**Results for crystals of three elements: formation energy and volume per atom**

Using PBEsol in VASP, we calculate the formation energy and volume per atom for each of 8 crystals of three elements. The table shows the values.

```json
[
  {"crystal": "TaVO5", "structure": "P4/nmm", "formation energy (eV/atom)": -2.66, "volume per atom (Å³)": 13.16},
  {"crystal": "In5As4N", "structure": "I-4m2", "formation energy (eV/atom)": -0.05, "volume per atom (Å³)": 25.13},
  {"crystal": "MgZn5O6", "structure": "P3m1", "formation energy (eV/atom)": -1.69, "volume per atom (Å³)": 11.86},
  {"crystal": "LiAu2H6", "structure": "P321", "formation energy (eV/atom)": 0.05, "volume per atom (Å³)": 9.12},
  {"crystal": "Zr3NbO8", "structure": "Pmm2", "formation energy (eV/atom)": -3.26, "volume per atom (Å³)": 10.91},
  {"crystal": "Ge6SeS5", "structure": "P-3m1", "formation energy (eV/atom)": -0.26, "volume per atom (Å³)": 19.41},
  {"crystal": "Zr2CN", "structure": "Pm", "formation energy (eV/atom)": -1.33, "volume per atom (Å³)": 12.28},
  {"crystal": "TiTaO4", "structure": "Pmma", "formation energy (eV/atom)": -2.81, "volume per atom (Å³)": 17.63}
]
```

In this table, formation energy and volume per atom show no clear relation.